Calculations with PW91 in GPAW 26.7.0 gave the band gaps of the 9 crystals of space group I-4 listed here. Structural relaxation had been done earlier with PBEsol, and those structures were used as input. The column for mean atomic mass was derived from the chemical formula, not calculated.

<table>
<tr><th>crystal</th><th>mean atomic mass (u)</th><th>band gap (eV)</th></tr>
<tr><td>SrCaHfIrO6</td><td>59.44</td><td>0.000</td></tr>
<tr><td>SrCaHfTaO6</td><td>58.31</td><td>0.000</td></tr>
<tr><td>AlGa4Sb5</td><td>91.47</td><td>0.329</td></tr>
<tr><td>CdCu2SiSe4</td><td>72.93</td><td>0.473</td></tr>
<tr><td>AlGa4As5</td><td>68.05</td><td>0.793</td></tr>
<tr><td>AlGa4P5</td><td>46.07</td><td>1.633</td></tr>
<tr><td>Ga2CdS4</td><td>54.30</td><td>2.276</td></tr>
<tr><td>AlGa4N5</td><td>37.59</td><td>2.337</td></tr>
<tr><td>HfGe2SnO8</td><td>47.54</td><td>2.489</td></tr>
</table>

For AlGa4N5 2.337 eV, AlGa4P5 1.633 eV, AlGa4As5 0.793 eV, AlGa4Sb5 0.329 eV, in which one element moved down its group, the band gap went down at every step. Crystals with a larger band gap mostly had a lower mean atomic mass. CdCu2SiSe4 and SrCaHfTaO6 did not follow this tendency. CdCu2SiSe4 had the larger band gap of the two (0.473 eV against 0.000 eV), but its mean atomic mass of 72.93 u was higher than the 58.31 u of SrCaHfTaO6. Measured band gaps are usually larger than those calculated with PW91.